The band gaps given here for 8 crystals that contain germanium are results of LAK calculations run in VASP 6.6.1. The geometries used here come from an earlier relaxation with PBE. The mean atomic mass is not a result of the calculations but follows from the formula.

| crystal | band gap (eV) | mean atomic mass (u) |
|---|---|---|
| Ge2SiN4 (P2_1/m) | 3.6 | 32.8 |
| GeSnO4 (P2_12_12) | 1.9 | 42.6 |
| SiGe (Pm) | 0.9 | 50.4 |
| Nb3GeS4O (P-6m2) | 0.0 | 55.1 |
| ZrTiSi2Ge2 (F222) | 0.0 | 56.8 |
| Zr4AlGeC2 (P-6m2) | 0.0 | 61.1 |
| HfTiSi2Ge2 (F222) | 0.0 | 71.3 |
| SiGeSn (Pm) | 0.3 | 73.1 |

Most crystals with a larger band gap show a lower mean atomic mass. An exception appears when SiGeSn is compared with Nb3GeS4O. With a band gap of 0.3 eV against 0.0 eV, SiGeSn has the larger band gap, while its mean atomic mass (73.1 u) is higher than that of Nb3GeS4O (55.1 u).